Calculations with HSE06 in the unnamed plane-wave code give the net spin moments per atom of the 8 crystals that contain oxygen shown in the table. Structural relaxation was carried out separately, with PBE, prior to these calculations. The mean atomic mass follows from the formula alone and is not computed.

```
crystal           structure  mean atomic mass (u)  net moment per atom (μB)
Ce2ZrCoO6             Fm-3m                 52.64                     0.294
ZnCuO2                P-4m2                 40.23                     0.250
Zr11VO24               Pmm2                 39.96                     0.028
YFeO3      cubic perovskite                 38.55                     1.000
CoO                    R-3m                 37.47                     0.000
VO2                P4_2/mnm                 27.65                     0.333
Ti3VO8                   Cm                 26.88                     0.083
CrHO2                  Pnma                 21.25                     0.750
```

The mean atomic mass and the net spin moment per atom show no clear relation in this table. The net spin moment per atom ranges from 0.000 μB for CoO to 1.000 μB for YFeO3.